This table collects calculated elastic constant C11, elastic constant C44 and mean nearest-neighbour distance for 9 crystals that contain gallium, obtained with PET-OMat-S in UPET. Unlike the other columns, the mean atomic mass comes directly from the formula, not from the calculations.

\begin{tabular}{lrrrrr}
\hline
crystal & structure & C11 (GPa) & C44 (GPa) & mean atomic mass (u) & mean nearest-neighbour distance (Å) \\
\hline
YGa3 & Cu3Au type & 105.50 & 31 & 74.52 & 3.0355 \\
SrZn3Ga & I4mm & 78.57 & 26 & 70.70 & 2.7501 \\
GaInSb2 & P3m1 & 68.37 & 18 & 107.02 & 2.7466 \\
GaAgTe2 & P-4m2 & 63.26 & 22 & 108.20 & 2.7264 \\
Ga2In5As3P4 & R3m & 99.34 & 27 & 75.87 & 2.5469 \\
Ga2FeMoGe2 & P-4m2 & 122.57 & 59 & 72.75 & 2.5377 \\
GaCuSeS & P3m1 & 87.34 & 22 & 61.08 & 2.3332 \\
Sc4GaN5 & R3m & 223.33 & 35 & 31.96 & 2.0710 \\
Al5Ga2InN8 & P-42m & 268.67 & 150 & 31.33 & 1.9324 \\
\hline
\end{tabular}

The elastic constant C44 ranges from 18 GPa for GaInSb2 to 150 GPa for Al5Ga2InN8. Crystals with a higher elastic constant C44 mostly have a higher elastic constant C11 as well, though not without exception. Compare SrZn3Ga and GaCuSeS: the elastic constant C44 is 26 GPa for SrZn3Ga and 22 GPa for GaCuSeS, yet the elastic constant C11 of SrZn3Ga, 78.57 GPa, is lower than that of GaCuSeS, 87.34 GPa.